**Crystals that contain iron: degree of spin polarisation near the Fermi level and mean nearest-neighbour distance**

The table below lists the degree of spin polarisation near the Fermi level and mean nearest-neighbour distance of 12 crystals that contain iron, which we calculate with PBEsol in GPAW 26.7.0.

```
crystal,structure,degree of spin polarisation (%),mean nearest-neighbour distance (Å)
Sc3FeC4,Immm,5,1.8591
MnFe6Pd,P4/mmm,8,2.4631
Fe4Te3Se,P-6m2,20,2.5115
CrFeNiCu,P4mm,23,2.4304
MnFeNi2,Pmmm,39,2.4656
FeCo2NiB2,Cm,46,2.1066
FePb2,rutile,47,2.5728
FeSi,P6_3/mmc,51,2.2565
ScFeGe,P-62m,52,2.5446
BiFeO3,R3m,58,1.9939
TiVFe2,P4/mmm,60,2.4819
FeGe,zinc blende,71,2.3097
```

FePb2 has the largest mean nearest-neighbour distance in the table, 2.5728 Å, and Sc3FeC4 has the smallest, 1.8591 Å. Across the table, the degree of spin polarisation near the Fermi level gives no clear indication of the mean nearest-neighbour distance.